# The volume per atom and density of crystals of three elements

Using SevenNet-0 in SevenNet 0.13.0, we calculated the volume per atom and density of 17 crystals of three elements, and the results are collected in the table below. The mean atomic mass needs no calculation of this kind, as it follows from the formula alone.

```
crystal	mean atomic mass (u)	volume per atom (Å³)	density (g/cm³)
Al3InN4 (P3m1)	31.5	11.94	4.38
Cd4Te3Se (R3m)	113.9	34.79	5.44
Co3Ni3Ru (R3m)	64.8	11.41	9.44
Al2SnO5 (Cmcm)	31.6	11.33	4.63
Al8Co3Ir5 (Amm2)	84.6	12.93	10.86
KBiF6 (P4_2/mcm)	45.3	18.88	3.98
ZrAl2O5 (Cmcm)	28.1	11.56	4.04
Al2SbP (R3m)	51.7	24.78	3.46
Ga3AsN2 (Imm2)	52.0	15.25	5.66
HfTi3O8 (P-42m)	37.5	10.29	6.05
Ag2BrCl (P4/mmm)	82.8	23.79	5.78
AgGaS2 (I-42d)	60.4	22.16	4.53
Al5InAs6 (Cm)	58.3	24.50	3.95
Co2SiGe (P2_1/m)	54.6	12.37	7.33
BaCr2As2 (I4/mmm)	78.2	22.07	5.89
MgZnTe2 (R3m)	86.2	31.92	4.49
MgZn3O4 (Pmc2_1)	35.6	12.37	4.77
```

- No crystal in the table has a volume per atom above that of Cd4Te3Se, which comes to 34.79 Å³, and none falls below that of HfTi3O8, at 10.29 Å³.
- A higher mean atomic mass tends to go with a larger volume per atom in this table.
- The comparison of Al8Co3Ir5 with Al2SbP goes against the trend. With 84.6 u to 51.7 u, Al8Co3Ir5 has the higher mean atomic mass, but with 12.93 Å³ to 24.78 Å³, its volume per atom is the smaller of the two.
- A further exception comes from Co3Ni3Ru and KBiF6. The mean atomic mass of Co3Ni3Ru is higher, 64.8 u compared with 45.3 u, but its volume per atom of 11.41 Å³ is smaller than the 18.88 Å³ found for KBiF6.
- With a mean atomic mass of 84.6 u, Al8Co3Ir5 nearly matches MgZnTe2 at 86.2 u, yet the two part company on volume per atom, with 12.93 Å³ and 31.92 Å³.